## Calculated mean nearest-neighbour distance, density and band gap for crystals of space group R3m

For 10 crystals of space group R3m, we calculated the mean nearest-neighbour distance, density and band gap with HISS, using the unnamed plane-wave code. The results are collected in the following table. The column with the mean atomic mass needs no calculation, since the formula alone determines it.

```
crystal      mean nearest-neighbour distance (Å)  density (g/cm³)  band gap (eV)  mean atomic mass (u)
Al2GaIn2N5                                 1.934             5.70            2.7                 42.34
TaNbCN                                     2.170            11.55            0.0                 74.97
HfTaCN                                     2.216            14.20            0.0                 96.36
ZnS                                        2.334             4.13            4.0                 48.72
Al2GaIn2P5                                 2.389             3.81            2.2                 50.82
ZnInPTe                                    2.469             5.26            1.7                 84.69
Al2GaIn2As5                                2.478             4.91            1.4                 72.79
Al2GaIn2Sb5                                2.683             5.16            0.9                 96.21
AlCdBiTe                                   2.720             5.99            1.0                118.99
GaCdBiTe                                   2.725             6.54            0.0                129.68
```

Crystals with a higher mean atomic mass mostly have a smaller band gap. An exception: AlCdBiTe has a mean atomic mass of 118.99 u and TaNbCN one of 74.97 u, so the mean atomic mass of AlCdBiTe is higher. Even so, the band gap of AlCdBiTe (1.0 eV) is larger than that of TaNbCN (0.0 eV).